Computed extinction coefficient at 589 nm and Poisson's ratio, crystals that contain lead

Below are extinction coefficient at 589 nm and Poisson's ratio of 6 crystals that contain lead. All values come from r2SCAN calculations run in VASP.

\begin{tabular}{lrrr}
\hline
crystal & structure & extinction coefficient at 589 nm & Poisson's ratio \\
\hline
MoPbO3 & cubic perovskite & 2.3 & 0.38 \\
IrPb & NiAs type & 3.3 & 0.34 \\
CsPbI3 & Cmcm & 0.0 & 0.31 \\
ZrTiPb2O6 & P4/mmm & 0.0 & 0.28 \\
SnPbO3 & cubic perovskite & 0.0 & 0.27 \\
Ti2SnPbO6 & I4mm & 0.0 & 0.26 \\
\hline
\end{tabular}

In most cases a higher extinction coefficient at 589 nm comes with a higher Poisson's ratio. IrPb and MoPbO3 run against this: IrPb has the higher extinction coefficient at 589 nm (3.3 against 2.3), yet its Poisson's ratio is lower, 0.34 against 0.38. Of all entries, MoPbO3 has the highest Poisson's ratio at 0.38, while Ti2SnPbO6 has the lowest at 0.26.